Each row is one of 11 films with (11-20) faces. The columns hold work function and density of states near the Fermi level. The values come from PBEsol calculations run in the unnamed code.

<table>
<tr><th>crystal</th><th>crystal structure</th><th>film</th><th>work function (eV)</th><th>DOS within 0.2 eV of the Fermi level (states/eV per atom)</th></tr>
<tr><td>Th5In2Pb3(11-20)</td><td>–</td><td>9 Å, In at the surface</td><td>3.277</td><td>1.13</td></tr>
<tr><td>LaYAl6(11-20)</td><td>P-6m2</td><td>9.6 Å</td><td>3.638</td><td>0.58</td></tr>
<tr><td>HfTaNbC3(11-20)</td><td>P3m1</td><td>8.0 Å</td><td>3.799</td><td>0.36</td></tr>
<tr><td>Ti3Al3Cu3Ir(11-20)</td><td>–</td><td>8 Å, Ti at the surface</td><td>3.970</td><td>0.88</td></tr>
<tr><td>TaNbC2(11-20)</td><td>P-6m2</td><td>7.4 Å</td><td>4.141</td><td>0.52</td></tr>
<tr><td>Al2InAsN2(11-20)</td><td>P3m1</td><td>8.7 Å</td><td>4.402</td><td>0.07</td></tr>
<tr><td>Mn2NiAuSb2(11-20)</td><td>R3m</td><td>6.4 Å</td><td>4.529</td><td>0.52</td></tr>
<tr><td>Al3Ga3Cu3Ir(11-20)</td><td>–</td><td>8 Å, Ga at the surface</td><td>4.695</td><td>0.27</td></tr>
<tr><td>GaInP2(11-20)</td><td>R-3m</td><td>5.6 Å</td><td>4.748</td><td>0.69</td></tr>
<tr><td>Ni2SbAs(11-20)</td><td>P-6m2</td><td>11.3 Å</td><td>4.787</td><td>0.60</td></tr>
<tr><td>CoNiSi4(11-20)</td><td>R-3m</td><td>5.7 Å</td><td>4.936</td><td>0.58</td></tr>
</table>

Knowing the work function of a crystal here says little about its density of states near the Fermi level. The density of states near the Fermi level ranges from 0.07 states/eV per atom for Al2InAsN2(11-20) to 1.13 states/eV per atom for Th5In2Pb3(11-20).